### On the Poisson's ratio and elastic constant C13 of crystals that contain selenium

The following table holds calculated Poisson's ratio and elastic constant C13 for 9 crystals that contain selenium. The calculations used PBE+D3(BJ) and were run in SIESTA 5.4.2.

| crystal | structure | Poisson's ratio | C13 (GPa) |
|---|---|---|---|
| Cd2TeSe | P3m1 | 0.3971 | 36 |
| ZnCdSe2 | P3m1 | 0.3662 | 43 |
| CdSe | wurtzite | 0.3932 | 39 |
| CdSe | P3_221 | 0.2162 | 18 |
| ZnSe | wurtzite | 0.3242 | 40 |
| ZnHgTeSe | P3m1 | 0.3811 | 39 |
| ZnCdHgSe3 | P3m1 | 0.3796 | 40 |
| Ga2TeSe | P-6m2 | 0.2493 | 19 |
| MgSe | wurtzite | 0.3708 | 37 |

Between elastic constant C13 and Poisson's ratio, the values in the table reveal no clear connection. Taking the 4 crystals that contain zinc as a group, their mean elastic constant C13 is 40 GPa, against 30 GPa for all others. No crystal here exceeds ZnCdSe2 in elastic constant C13, and none falls below CdSe (P3_221).